We calculated the maximum gap near the Fermi level, substitution energy and maximum atomic spin moment of 6 point defects in crystals that contain zirconium with PBE, running the calculations in CP2K 2026.2. The table gathers the results.

| crystal | crystal structure | defect | max. gap near the Fermi level (eV) | substitution energy (eV) | max. spin moment of an atom (μB) |
|---|---|---|---|---|---|
| ZrHfTi2O8 | Pmm2 | P-doped, cell of 24 atoms | 0.80 | 7.70 | 0.928 |
| ZrHf3O8 | P1 | N-doped, cell of 24 atoms | 2.44 | 5.05 | 0.882 |
| ZrHfO4 | P-4m2 | N-doped, cell of 24 atoms | 2.84 | 5.35 | 0.711 |
| ZrTiPb2O6 | Pmm2 | P-doped, cell of 30 atoms | 1.11 | 5.16 | 0.693 |
| Mg4ZrN4 | P-43m | Cu-doped, cell of 36 atoms | 2.13 | 1.53 | 0.157 |
| ZrO2 | P4_2/nmc | Y-doped, cell of 24 atoms | 4.09 | 2.08 | 0.080 |

The highest substitution energy belongs to P-doped ZrHfTi2O8 (7.70 eV), the lowest to Cu-doped Mg4ZrN4 (1.53 eV). As a rough rule, crystals with a higher substitution energy also tend to have a larger maximum atomic spin moment. The trend breaks for N-doped ZrHfO4 and N-doped ZrHf3O8: N-doped ZrHfO4 has a higher substitution energy (5.35 eV, against 5.05 eV for N-doped ZrHf3O8), but the maximum atomic spin moment of N-doped ZrHfO4 is smaller, at 0.711 μB against 0.882 μB.

Each defect is neutral, and its energy is for atoms exchanged with the pure elements.